The values of band gaps shown here for 11 crystals that contain tellurium come from G0W0@PBE calculations carried out in VASP 6.6.1. For the structures, we used geometries relaxed with r2SCAN+D3(BJ). No calculation is needed for the mean atomic mass, which is fixed by the chemical formula.

```json
[
  {"crystal": "WTeSe", "structure": "P6_3mc", "mean atomic mass (u)": 130, "band gap (eV)": 1.065},
  {"crystal": "ScInTe3", "structure": "P3m1", "mean atomic mass (u)": 109, "band gap (eV)": 1.016},
  {"crystal": "W2Mo2Te5S3", "structure": "Pm", "mean atomic mass (u)": 108, "band gap (eV)": 1.056},
  {"crystal": "W3MoTe4S4", "structure": "Pm", "mean atomic mass (u)": 107, "band gap (eV)": 0.852},
  {"crystal": "AlGaIn2Te4", "structure": "P3m1", "mean atomic mass (u)": 105, "band gap (eV)": 1.082},
  {"crystal": "MoTeSe", "structure": "P6_3mc", "mean atomic mass (u)": 101, "band gap (eV)": 0.903},
  {"crystal": "WMoTeSe2S", "structure": "Pm", "mean atomic mass (u)": 100, "band gap (eV)": 1.097},
  {"crystal": "W3MoTe2Se2S4", "structure": "Pm", "mean atomic mass (u)": 99, "band gap (eV)": 1.125},
  {"crystal": "W3MoTe2SeS5", "structure": "Pm", "mean atomic mass (u)": 95, "band gap (eV)": 1.067},
  {"crystal": "In4TeSeS2", "structure": "P3m1", "mean atomic mass (u)": 91, "band gap (eV)": 0.807},
  {"crystal": "Mo2TeSe2S", "structure": "Pm", "mean atomic mass (u)": 85, "band gap (eV)": 0.975}
]
```

Set against each other, the mean atomic mass and the band gap of these crystals show no clear connection. In this set, In4TeSeS2 has the smallest band gap, at 0.807 eV, and W3MoTe2Se2S4 the largest band gap, at 1.125 eV.